# A table of crystals that contain iron and their bulk modulus, elastic constant C11 and volume per atom

We calculated the bulk modulus, elastic constant C11 and volume per atom for 10 crystals that contain iron with MACE-MPA-0 in MACE, and the results are listed below.

```
crystal            bulk modulus (GPa)  C11 (GPa)  volume per atom (Å³)
Fe3Ni2 (R-3m)                   175.2     310.87                11.677
V2MnFe (P4/mmm)                 210.7     345.60                11.782
MnFe2Ni9 (P4/mmm)               201.5     294.59                11.255
MgGa6Fe6 (P6/mmm)               112.1     207.04                14.069
Fe5CoTe6 (P-3m1)                 53.4     106.72                18.324
Fe2CoRu (P4/mmm)                193.9     255.60                12.328
FeCoPt (P3m1)                   189.6     330.33                13.245
CrFeNi2 (P4mm)                  188.3     329.15                11.276
FePb2H6 (Fm-3m)                  58.7      85.90                10.940
MnFeCo (I4mm)                    93.8     213.22                11.190
```

The elastic constant C11 runs from 85.90 GPa for FePb2H6 up to 345.60 GPa for V2MnFe. There is a tendency here: a higher bulk modulus usually goes along with a higher elastic constant C11. The trend is not followed by MnFe2Ni9 and FeCoPt. The bulk modulus of MnFe2Ni9 is higher (201.5 GPa, against 189.6 GPa for FeCoPt), while the elastic constant C11 of MnFe2Ni9, at 294.59 GPa, is lower than the 330.33 GPa of FeCoPt. The 3 crystals that contain nickel have a mean elastic constant C11 of 311.54 GPa. For the others, the mean is 220.63 GPa.